We ran PBE in Quantum ESPRESSO 7.5 on 10 films with (11-20) faces that contain hafnium. What came out is the mean nearest-neighbour distance, work function and density of states near the Fermi level you see in the table.

```
crystal           crystal structure   film  mean nearest-neighbour distance (Å)  work function (eV)  DOS within 0.2 eV of the Fermi level (states/eV per atom)
ZrHf(11-20)                 WC type  4.8 Å                                 2.97               3.325                                                       1.31
ZrHf3(11-20)                  P-6m2  4.8 Å                                 2.98               3.379                                                       1.24
BaHfBiSb(11-20)                 R3m  6.6 Å                                 3.04               3.344                                                       0.86
Hf4N3(11-20)                    R3m  4.8 Å                                 2.11               3.491                                                       0.68
HfNbC2(11-20)                 P-6m2  9.6 Å                                 2.19               3.729                                                       0.62
ZrHfTi2N4(11-20)               R-3m  7.8 Å                                 2.07               3.082                                                       0.54
Hf2Ti2CN3(11-20)               R-3m  4.7 Å                                 2.13               3.487                                                       0.54
ZrHfC2(11-20)                  R-3m  5.0 Å                                 2.27               3.580                                                       0.49
HfMoN2(11-20)                 P-6m2  7.3 Å                                 2.05               3.024                                                       0.43
HfTaO4(11-20)                  R-3m  5.3 Å                                 2.07               3.090                                                       0.23
```

Now compare the density of states near the Fermi level with the mean nearest-neighbour distance. A higher density of states near the Fermi level mostly comes with a larger mean nearest-neighbour distance. Here's an exception. The density of states near the Fermi level of Hf4N3(11-20), 0.68 states/eV per atom, is higher than the 0.49 states/eV per atom of ZrHfC2(11-20). Even so, the mean nearest-neighbour distance of Hf4N3(11-20) is smaller: 2.11 Å, where ZrHfC2(11-20) has 2.27 Å. For the density of states near the Fermi level, the two ends are ZrHf(11-20) at 1.31 states/eV per atom and HfTaO4(11-20) at 0.23 states/eV per atom.